In this example, VASP and r2SCAN were used to calculate the density and lattice parameter a for 8 crystals of space group P-62m that contain nitrogen, and the results are collected in the table below. Only the mean atomic mass is not calculated here. It is simply derived from the formula of each crystal.

| crystal | mean atomic mass (u) | density (g/cm³) | a (Å) |
|---|---|---|---|
| TaNb4VN6 | 57 | 9.1 | 5.0601 |
| Nb2VN3 | 46 | 7.6 | 5.0706 |
| Nb2MoN3 | 54 | 8.4 | 5.1290 |
| TaNb2N3 | 68 | 10.5 | 5.1597 |
| TaN | 97 | 14.2 | 5.2115 |
| HfTa5N6 | 97 | 14.0 | 5.2295 |
| Ta2CN | 97 | 13.6 | 5.2679 |
| W6P5N | 106 | 12.7 | 5.5151 |

As a general pattern, the lattice parameter a tends to be larger where the mean atomic mass is higher. Some crystals may not follow it. Looking closely, TaNb4VN6 and Nb2VN3 do not fit the pattern. The mean atomic mass is 57 u for TaNb4VN6 and 46 u for Nb2VN3, while the lattice parameter a is 5.0601 Å for TaNb4VN6 and 5.0706 Å for Nb2VN3, so the lattice parameter a of TaNb4VN6 is smaller. The largest lattice parameter a belongs to W6P5N, at 5.5151 Å. At the other end sits TaNb4VN6, whose lattice parameter a of 5.0601 Å is the smallest in the table. On average, the lattice parameter a is 5.1048 Å for the 4 crystals that contain niobium and 5.3060 Å for the remaining ones.